### Calculated heat capacity at 300 K, c-axis thermal expansion coefficient at 300 K, entropy at 298 K and Poisson's ratio of elemental crystals

Below are 11 elemental crystals with their heat capacity at 300 K, c-axis thermal expansion coefficient at 300 K, entropy at 298 K and Poisson's ratio. The values come from PBEsol calculations in VASP.

| crystal | isobaric heat capacity at 300 K (J/(K·mol of atoms)) | c-axis thermal expansion coefficient at 300 K (×10⁻⁶/K) | entropy at 298 K (J/(K·mol of atoms)) | Poisson's ratio |
|---|---|---|---|---|
| Si (P6_3/mmc) | 20.0 | 2.2 | 20 | 0.2340 |
| B (R-3m) | 10.9 | 2.9 | 5 | 0.1437 |
| Rh (R-3m) | 24.9 | 8.0 | 32 | 0.2966 |
| Sr (hcp) | 26.2 | 24.0 | 55 | 0.2682 |
| Si (I4_1/amd) | 22.9 | 25.9 | 26 | 0.2972 |
| C (P6_3/mmc) | 6.3 | 1.1 | 2 | 0.0765 |
| Ti (P6/mmm) | 24.2 | 4.0 | 30 | 0.2719 |
| Li (R-3m) | 23.4 | 41.3 | 27 | 0.3376 |
| Rh (P6_3/mmc) | 24.8 | 8.3 | 31 | 0.2787 |
| As (R-3m) | 24.0 | 22.1 | 36 | 0.2208 |
| Ir (R-3m) | 25.0 | 6.6 | 36 | 0.2880 |

At 0.3376, the Poisson's ratio of Li is the highest in the table. That of C, 0.0765, is the lowest. The Poisson's ratio and the c-axis thermal expansion coefficient at 300 K tend to rise together. The tendency does not hold for Rh (R-3m) and Sr. Although Rh (R-3m) has the higher Poisson's ratio of the two (0.2966, 0.2682), its c-axis thermal expansion coefficient at 300 K of 8.0 ×10⁻⁶/K is smaller than the 24.0 ×10⁻⁶/K of Sr. Ti and As are a further exception. Ti has the higher Poisson's ratio (0.2719 against 0.2208), yet its c-axis thermal expansion coefficient at 300 K of 4.0 ×10⁻⁶/K is smaller than that of As, which is 22.1 ×10⁻⁶/K. The Poisson's ratio hardly differs between Rh (R-3m) and Si (I4_1/amd) (0.2966, 0.2972), while the c-axis thermal expansion coefficient at 300 K does: 8.0 ×10⁻⁶/K against 25.9 ×10⁻⁶/K.